Here you find 11 crystals that contain oxygen with their band gap and volume per atom, each calculated with r2SCAN in VASP.

```
crystal               band gap (eV)  volume per atom (Å³)
BaMg2O3 (Immm)                 3.75                 13.17
MgZnCu2O4 (Pmmm)               0.00                  9.35
NaCuO2 (Cmcm)                  0.74                 12.85
AlGaAg2O4 (P-6m2)              1.40                 11.51
TiNbO4 (I4_1/a)                0.00                 10.25
Cs3RbAs4O8 (Pm)                4.24                 21.98
Ba2GaInO4F2 (I4/mmm)           1.84                 14.06
Na2TaZnO4 (P-6m2)              0.00                 13.73
HfTiNbMoO8 (P2)                0.28                 12.94
LuBi2IO4 (P4/mmm)              1.82                 18.22
Ba2LaNbO6 (C2/m)               3.60                 16.16
```

Of all entries, Cs3RbAs4O8 shows the largest volume per atom (21.98 Å³) and MgZnCu2O4 the smallest (9.35 Å³). As the band gap rises, the volume per atom tends to rise too. Compare AlGaAg2O4 and Na2TaZnO4: the band gap is 1.40 eV for AlGaAg2O4 and 0.00 eV for Na2TaZnO4, while the volume per atom is 11.51 Å³ and 13.73 Å³. So AlGaAg2O4 has the larger band gap but a smaller volume per atom.